In the table, 11 crystals of space group P3m1 are listed together with their density and volume per atom, obtained from PBE+D3(BJ) calculations performed in VASP. The mean atomic mass listed for each crystal is fixed by its formula rather than computed.

\begin{tabular}{lrrr}
\hline
crystal & density (g/cm³) & mean atomic mass (u) & volume per atom (Å³) \\
\hline
SiGeN2 & 4.06 & 32.2 & 13.17 \\
TiW2MoS8 & 6.06 & 64.0 & 17.53 \\
Ti4TeSe6S & 5.49 & 68.7 & 20.81 \\
Nb2Sn2Se5S3 & 5.84 & 76.2 & 21.66 \\
Hf5Se4S6 & 6.86 & 93.4 & 22.59 \\
ZrHfTiSe6 & 6.36 & 87.9 & 22.95 \\
Zr4Se5S3 & 5.11 & 71.3 & 23.19 \\
ZrSnSe4 & 5.75 & 87.6 & 25.31 \\
BiSbS2 & 6.28 & 98.7 & 26.09 \\
Sn5Te4Se5S & 6.26 & 102.1 & 27.05 \\
BiSbPI & 7.03 & 122.2 & 28.86 \\
\hline
\end{tabular}

A broad positive relation between mean atomic mass and volume per atom is observed: a higher mean atomic mass mostly goes with a larger volume per atom. A counterexample is Hf5Se4S6, whose mean atomic mass (93.4 u) is higher than that of Zr4Se5S3 (71.3 u) but whose volume per atom (22.59 Å³) is smaller than the value for Zr4Se5S3 (23.19 Å³). The smallest volume per atom was calculated for SiGeN2, 13.17 Å³, whereas BiSbPI reaches the largest volume per atom in the set, 28.86 Å³.